Table of maximum atomic spin moment, mean nearest-neighbour distance and maximum zone-centre phonon frequency without LO shift for crystals that contain vanadium

We calculated the maximum atomic spin moment, mean nearest-neighbour distance and maximum zone-centre phonon frequency without LO shift of 12 crystals that contain vanadium with r2SCAN in the unnamed code. The table reports the results.

```
crystal  structure  max. spin moment of an atom (μB)  mean nearest-neighbour distance (Å)  max. phonon at Γ, no LO shift (cm⁻¹)
VPt      CsCl type                               2.2                                2.696                                 160.2
VCo      CsCl type                               1.6                                2.502                                 235.9
V2Zn5In       C222                               2.3                                2.687                                 243.3
CsVBr3    P6_3/mmc                               2.6                                2.884                                 272.2
V2Zn5Al       C222                               2.2                                2.670                                 293.9
VAlCo2     Heusler                               1.1                                2.477                                 364.0
V2S5          C2/c                               1.8                                2.142                                 461.7
VPb2O4      I4/mmm                               0.9                                2.122                                 525.9
HfVF6        Fm-3m                               2.4                                2.008                                 653.3
Ca2VO4      I4/mmm                               0.8                                2.004                                 661.6
ZrVO4           Pc                               0.8                                1.893                                 750.3
VSnO4       Pmn2_1                               0.9                                1.926                                 760.2
```

Crystals with a larger mean nearest-neighbour distance tend to have a lower maximum zone-centre phonon frequency without LO shift. The tendency does not hold for CsVBr3 and VCo. Although the mean nearest-neighbour distance is larger for CsVBr3, at 2.884 Å compared with 2.502 Å, its maximum zone-centre phonon frequency without LO shift of 272.2 cm⁻¹ is higher than the 235.9 cm⁻¹ of VCo. Among these crystals, VSnO4 reaches the highest maximum zone-centre phonon frequency without LO shift. The crystal with the lowest maximum zone-centre phonon frequency without LO shift is VPt. Of the crystals in the table, 4 contain oxygen. Their maximum zone-centre phonon frequency without LO shift averages 674.5 cm⁻¹, against 335.6 cm⁻¹ for the others.